Calculated mean nearest-neighbour distance, electron affinity, ionisation energy and layer spacing for sheets that contain zirconium

For 7 sheets that contain zirconium I calculated the mean nearest-neighbour distance, electron affinity, ionisation energy and layer spacing with LDA, using CP2K 2026.2, and collected the results below.

```
crystal        form  mean nearest-neighbour distance (Å)  electron affinity (eV)  ionisation energy (eV)  layer spacing (Å)
ZrNCl      2 layers                                 2.31                    5.05                    6.84             8.9598
ZrBrN      2 layers                                 2.32                    4.98                    6.72             8.4813
ZrTiSn2S8  2 layers                                 2.44                    6.02                    6.67             5.6188
ZrS2       2 layers                                 2.53                    5.67                    6.51             5.7121
ZrS3       2 layers                                 2.32                    5.04                    5.96             8.7110
Zr2Se3S    2 layers                                 2.59                    5.50                    5.74             5.9383
ZrSe2      4 layers                                 2.66                    5.49                    5.61             6.0090
```

There is a rough inverse trend. A larger electron affinity usually comes with a smaller layer spacing. This does not hold for ZrNCl and ZrBrN, though: the electron affinity of ZrNCl is larger (5.05 eV compared with 4.98 eV), yet its layer spacing is larger than that of ZrBrN (8.9598 Å compared with 8.4813 Å).

The 4 crystals that contain sulfur have a mean layer spacing of 6.4950 Å, the others one of 7.8167 Å. The layer spacing runs from 5.6188 Å for ZrTiSn2S8 up to 8.9598 Å for ZrNCl.